Let's start with the table. It holds the mean nearest-neighbour distance and minimum direct gap of 7 crystals that contain oxygen, all computed with PBE in the unnamed plane-wave code.

```
crystal    structure  mean nearest-neighbour distance (Å)  minimum direct gap (eV)
Zr2HfTiO8       Immm                                 2.03                    2.597
MgSiO3          Pnma                                 1.85                    5.537
Mg4HgO5         R-3m                                 2.16                    1.299
ZrTiO4          Pmma                                 2.00                    2.204
GeO2            C2/m                                 1.82                    1.581
Hf3SnO8       P4/mmm                                 2.21                    1.672
SrY4PbO8        Amm2                                 2.29                    3.197
```

In this table there is no clear connection between the mean nearest-neighbour distance and the minimum direct gap. The mean nearest-neighbour distance spans from 1.82 Å for GeO2 up to 2.29 Å for SrY4PbO8.